Values of density of states near the Fermi level, density and mean nearest-neighbour distance for 11 crystals that contain nickel are given below. They were computed with GPAW using PBEsol. The mean atomic mass is not a calculated result. It follows from the chemical formula.

| crystal | structure | DOS within 0.2 eV of the Fermi level (states/eV per atom) | density (g/cm³) | mean atomic mass (u) | mean nearest-neighbour distance (Å) |
|---|---|---|---|---|---|
| LaNi2 | P6/mmm | 1.108 | 7.7 | 85 | 2.56 |
| FeNi | Pmm2 | 0.867 | 8.7 | 57 | 2.46 |
| Ba2NiMoSe6 | Fm-3m | 0.819 | 6.3 | 90 | 2.63 |
| Al2Ni2CuPt | P-4m2 | 0.620 | 7.9 | 72 | 2.42 |
| In2Ni2Ag | P3m1 | 0.571 | 9.1 | 91 | 2.56 |
| NiSbTe2S2 | P-6m2 | 0.526 | 6.2 | 83 | 2.61 |
| HfNi2Si2 | I4/mmm | 0.520 | 8.8 | 70 | 2.37 |
| Ni4CuAuSn2 | R-3m | 0.511 | 11.2 | 92 | 2.53 |
| Co2NiRuGe4 | Pm | 0.468 | 8.9 | 71 | 2.36 |
| LaNiO3 | R-3c | 0.389 | 7.4 | 49 | 2.02 |
| Ni3PdSn4 | Pm | 0.291 | 9.3 | 95 | 2.55 |

In most cases, the higher the mean atomic mass, the larger the mean nearest-neighbour distance. The tendency does not hold for Ni4CuAuSn2 compared with NiSbTe2S2. Although Ni4CuAuSn2 has the higher mean atomic mass (92 u, against 83 u for NiSbTe2S2), its mean nearest-neighbour distance of 2.53 Å is smaller than the 2.61 Å of NiSbTe2S2. The largest value of mean nearest-neighbour distance belongs to Ba2NiMoSe6 (2.63 Å), the smallest to LaNiO3 (2.02 Å).